Crystals that contain thallium: band gap, density of states near the Fermi level and formation energy

Using GPAW at the r2SCAN level, we obtain the band gap, density of states near the Fermi level and formation energy for 9 crystals that contain thallium. The table below summarizes them. The mean atomic mass does not come from the calculations. It follows directly from the formula.

| crystal | band gap (eV) | DOS within 0.2 eV of the Fermi level (states/eV per atom) | formation energy (eV/atom) | mean atomic mass (u) |
|---|---|---|---|---|
| Hf2TlC (P6_3/mmc) | 0.0 | 0.234 | -0.763 | 143 |
| TlHgBr3 (cubic perovskite) | 0.0 | 0.128 | -0.777 | 129 |
| GaTlTeSe (P4mm) | 0.0 | 0.362 | -0.110 | 120 |
| TlAg2Se2 (I4/mmm) | 0.0 | 0.696 | -0.178 | 116 |
| YMgTl (P-62m) | 0.0 | 0.171 | -0.485 | 106 |
| Zn3TlAs2P (P-6m2) | 0.0 | 0.433 | -0.101 | 83 |
| Cs2InTlCl6 (P4/mmm) | 0.0 | 0.141 | -1.646 | 80 |
| Rb2GaTlCl6 (P4/mmm) | 0.0 | 0.158 | -1.518 | 66 |
| Rb2ScTlCl6 (P4/mmm) | 0.0 | 0.163 | -1.961 | 63 |

The table shows a general tendency for the formation energy to rise as the density of states near the Fermi level rises. One exception concerns Rb2ScTlCl6 and TlHgBr3: Rb2ScTlCl6 has the higher density of states near the Fermi level, 0.163 states/eV per atom compared with 0.128 states/eV per atom, but its formation energy, -1.961 eV/atom, is lower than the -0.777 eV/atom of TlHgBr3.

The formation energy spans a range from -1.961 eV/atom for Rb2ScTlCl6 to -0.101 eV/atom for Zn3TlAs2P. A mean formation energy of -1.708 eV/atom characterizes the 3 crystals that contain chlorine, compared with -0.402 eV/atom for the others.

These calculations leave open whether each of the crystals can actually be made, and some are known only on paper.